## Computed density and density of states near the Fermi level for crystals that contain lead

The density and density of states near the Fermi level of the 10 crystals that contain lead in the following table are calculated values, obtained with PBEsol as implemented in GPAW 26.7.0.

| crystal | structure | density (g/cm³) | DOS within 0.2 eV of the Fermi level (states/eV per atom) |
|---|---|---|---|
| CdPb2SeS2 | I4/mmm | 7.57 | 0.03 |
| HgPbTeS | P3m1 | 7.21 | 0.05 |
| SiGe2Pb | R3m | 6.07 | 0.14 |
| HfTi2PbO6 | P4/mmm | 8.44 | 0.29 |
| HfRuPb2O6 | Fm-3m | 10.11 | 0.30 |
| Cd2Pb | antifluorite | 8.56 | 0.32 |
| Li4ZnRh2Pb | R3m | 7.22 | 0.32 |
| AgPb3 | I4/mmm | 11.44 | 0.42 |
| Pb5P | R32 | 10.84 | 0.52 |
| HfPb | CsCl type | 14.16 | 1.22 |

Of all the crystals in the table, HfPb shows the highest density (14.16 g/cm³) and SiGe2Pb the lowest (6.07 g/cm³). There is a general tendency for the density of states near the Fermi level to be higher in crystals whose density is higher. This is not without exceptions. CdPb2SeS2, whose density of 7.57 g/cm³ is higher than that of SiGe2Pb (6.07 g/cm³), has a density of states near the Fermi level of 0.03 states/eV per atom, which is lower than the 0.14 states/eV per atom of SiGe2Pb. Averaged over the 3 entries that contain hafnium, the density is 10.90 g/cm³, compared with 8.42 g/cm³ for the rest.

Calculations of this kind do not show whether all of these crystals can actually be made, and some of them exist only on paper.